**Computed change in volume per atom and distance to the site's neighbours for a set of silver-doped crystals**

Here you find 15 silver-doped crystals with their change in volume per atom and distance to the site's neighbours, each calculated with PBEsol in VASP 6.6.1.

\begin{tabular}{lrrrr}
\hline
crystal & crystal structure & defect & change in volume (\%) & mean distance to neighbours (Å) \\
\hline
ZnPd6Pb & P4/mmm & Ag-doped, cell of 32 atoms & -1.29 & 2.788 \\
MgIn2 & I4/mmm & Ag-doped, cell of 27 atoms & -1.23 & 3.136 \\
CdS & rock salt & Ag-doped, cell of 32 atoms & -0.65 & 2.697 \\
HfTiC & Cmmm & Ag-doped, cell of 24 atoms & 0.25 & 2.226 \\
Rh2IrSn & I4/mmm & Ag-doped, cell of 32 atoms & 0.56 & 2.827 \\
Al2Pt & I4/mmm & Ag-doped, +1\% biaxial strain in the (001) plane, cell of 24 atoms & 0.63 & 2.638 \\
In3Au2Pd & Cmmm & Ag-doped, cell of 36 atoms & 0.97 & 2.938 \\
Li2ZnPd4Sn & R-3m & Ag-doped, cell of 32 atoms & 1.21 & 2.714 \\
AlCuO2 & P6\_3/mmc & Ag-doped, cell of 32 atoms & 1.27 & 2.005 \\
ZnSnN2 & R3m & Ag-doped, cell of 28 atoms & 1.43 & 2.232 \\
MgScGaO4 & R3m & Ag-doped, cell of 28 atoms & 2.15 & 2.172 \\
Mg4ZnO5 & C2/m & Ag-doped, cell of 30 atoms & 2.51 & 2.253 \\
ZnAlGaO4 & Imma & Ag-doped, cell of 28 atoms & 2.53 & 2.102 \\
Li2CuO2 & Immm & Ag-doped, cell of 25 atoms & 2.92 & 2.121 \\
SnSiO4 & Cmmm & Ag-doped, cell of 24 atoms & 4.92 & 2.072 \\
\hline
\end{tabular}

You can see a tendency for the distance to the site's neighbours to be smaller where the change in volume per atom is larger. Compare Ag-doped In3Au2Pd and Ag-doped CdS: the change in volume per atom is 0.97 % for Ag-doped In3Au2Pd and -0.65 % for Ag-doped CdS, while the distance to the site's neighbours is 2.938 Å and 2.697 Å. So Ag-doped In3Au2Pd has the larger change in volume per atom but a larger distance to the site's neighbours. The 6 crystals that contain oxygen have a mean change in volume per atom of 2.72 %. The others average 0.21 %. The change in volume per atom is largest for Ag-doped SnSiO4, at 4.92 %, and smallest for Ag-doped ZnPd6Pb, at -1.29 %.